Using VASP with PBEsol, we computed the minimum optical phonon frequency and Young's modulus of 19 crystals of space group Pm, and the table reports the results.

| crystal | min. optical phonon at Γ (cm⁻¹) | Young's modulus (GPa) |
|---|---|---|
| Al6As5P | 65.0 | 103 |
| CdGeH2O4 | 112.5 | 160 |
| ZnCd3Se4 | 33.2 | 47 |
| Al2B2PN3 | 186.6 | 280 |
| B4PN3 | 252.4 | 602 |
| GaIn3SbP3 | 30.4 | 77 |
| Al8SbAs7 | 52.3 | 93 |
| Al5GaN6 | 152.6 | 294 |
| Zn4Te3Se | 37.9 | 64 |
| Ga4SeS3 | 61.2 | 31 |
| PdPt2IrSi4 | 60.1 | 221 |
| Al4AsP3 | 79.9 | 109 |
| Al4As3P | 68.9 | 101 |
| GaAl3As4 | 61.2 | 99 |
| Si7PbC8 | 90.0 | 371 |
| Al3GaSb4 | 42.2 | 73 |
| YAl2GaN4 | 118.3 | 171 |
| MgHg3Se4 | 19.5 | 37 |
| AlGa2In3P6 | 53.7 | 102 |

As a rule, though not without exceptions, the crystals with the higher Young's moduli also show the higher minimum optical phonon frequencies. Compared with Ga4SeS3, GaIn3SbP3 has a higher Young's modulus (77 GPa versus 31 GPa) but a minimum optical phonon frequency that is lower (30.4 cm⁻¹ versus 61.2 cm⁻¹), contrary to the general tendency. Among these crystals, B4PN3 has the highest minimum optical phonon frequency, 252.4 cm⁻¹, and MgHg3Se4 the lowest, 19.5 cm⁻¹. The 4 crystals that contain nitrogen have a mean minimum optical phonon frequency of 177.5 cm⁻¹, the others one of 57.9 cm⁻¹. Calculations of this kind do not show whether all of these crystals can be made, and some of them exist only on paper.